For 9 crystals of space group R-3m that contain tungsten, the mean nearest-neighbour distance and density come from calculations with EAM in LAMMPS 22 Jul 2025. The table collects them. The mean atomic mass is not a result of the calculations. It follows from the formula.

```
crystal    mean nearest-neighbour distance (Å)  mean atomic mass (u)  density (g/cm³)
Ti3W                                    2.8072                 81.86            7.875
W3Mo                                    2.7407                161.87           16.934
TiW                                     2.9020                115.85           10.921
TiTaW2Mo4                               2.7510                122.54           12.527
Ta2W3                                   2.7400                182.68           18.233
WMo3                                    2.7345                117.92           12.432
Ta2W4Mo                                 2.7323                170.46           17.292
Ta2Ag3W3                                2.8028                154.63           15.088
TiW3                                    2.7544                149.85           15.306
```

The mean nearest-neighbour distance and the density tend to move in opposite directions. A larger mean nearest-neighbour distance usually comes with a lower density. Compare TiW3 with WMo3. The mean nearest-neighbour distance is 2.7544 Å for TiW3 and 2.7345 Å for WMo3. The density is 15.306 g/cm³ for TiW3 and 12.432 g/cm³ for WMo3, so it is higher for the crystal with the larger mean nearest-neighbour distance. The mean nearest-neighbour distance ranges from 2.7323 Å for Ta2W4Mo to 2.9020 Å for TiW.